## A computational survey of elastic constant C33, density, elastic constant C13 and minimum optical phonon frequency in crystals that contain lithium

This table lists 14 crystals that contain lithium together with their elastic constant C33, density, elastic constant C13 and minimum optical phonon frequency, each computed with MACE-MPA-0+D3(BJ) as implemented in MACE.

<table>
<tr><th>crystal</th><th>C33 (GPa)</th><th>density (g/cm³)</th><th>C13 (GPa)</th><th>min. optical phonon at Γ (cm⁻¹)</th></tr>
<tr><td>LiBiO3 (R-3c)</td><td>158.7</td><td>7.20</td><td>77.9</td><td>-153.25</td></tr>
<tr><td>LiTaN2 (R-3m)</td><td>292.6</td><td>7.17</td><td>36.2</td><td>-190.27</td></tr>
<tr><td>Li2HfTeO6 (R3)</td><td>240.4</td><td>6.42</td><td>91.5</td><td>152.71</td></tr>
<tr><td>Li2TaAsO6 (R-3)</td><td>289.6</td><td>6.21</td><td>124.2</td><td>-78.74</td></tr>
<tr><td>NaLiTaNbSe6 (R3)</td><td>75.8</td><td>5.73</td><td>33.5</td><td>29.36</td></tr>
<tr><td>Li2TaVO6 (R-3)</td><td>258.8</td><td>5.65</td><td>100.8</td><td>-120.07</td></tr>
<tr><td>Li2HgSiTe4 (I-42m)</td><td>36.9</td><td>5.30</td><td>25.6</td><td>29.69</td></tr>
<tr><td>LiCoO2 (R-3m)</td><td>267.3</td><td>4.92</td><td>94.5</td><td>199.80</td></tr>
<tr><td>NaLiIn2Se4 (I-4)</td><td>41.7</td><td>4.29</td><td>32.5</td><td>46.87</td></tr>
<tr><td>LiYO2 (I4_1/amd)</td><td>60.8</td><td>4.29</td><td>57.4</td><td>52.15</td></tr>
<tr><td>NaLiTaNbS6 (R3)</td><td>85.0</td><td>4.15</td><td>32.8</td><td>49.87</td></tr>
<tr><td>Li2PdH4 (I4/mmm)</td><td>82.1</td><td>3.29</td><td>9.1</td><td>266.93</td></tr>
<tr><td>LiBrO3 (R3m)</td><td>35.9</td><td>2.70</td><td>2.6</td><td>-32.74</td></tr>
<tr><td>Li2NiH4 (I4/mmm)</td><td>66.8</td><td>2.33</td><td>4.0</td><td>295.49</td></tr>
</table>

On the whole, the data show a positive tendency, with a higher elastic constant C13 mostly found alongside a higher elastic constant C33. One exception is LiTaN2 relative to Li2HfTeO6. The elastic constant C33 is 292.6 GPa for LiTaN2 and 240.4 GPa for Li2HfTeO6, but the elastic constant C13 of LiTaN2, 36.2 GPa, is lower than the 91.5 GPa of Li2HfTeO6. For LiTaN2 and Li2TaAsO6, the elastic constant C33 differs only slightly (292.6 GPa versus 289.6 GPa), while the elastic constant C13 differs clearly (36.2 GPa versus 124.2 GPa). Among the 7 crystals that contain oxygen, the mean elastic constant C13 is 78.4 GPa. The remaining crystals have a mean of 24.8 GPa. The phonon frequencies are tabulated with imaginary values shown as negative numbers. Any such value indicates instability of the structure in its present form.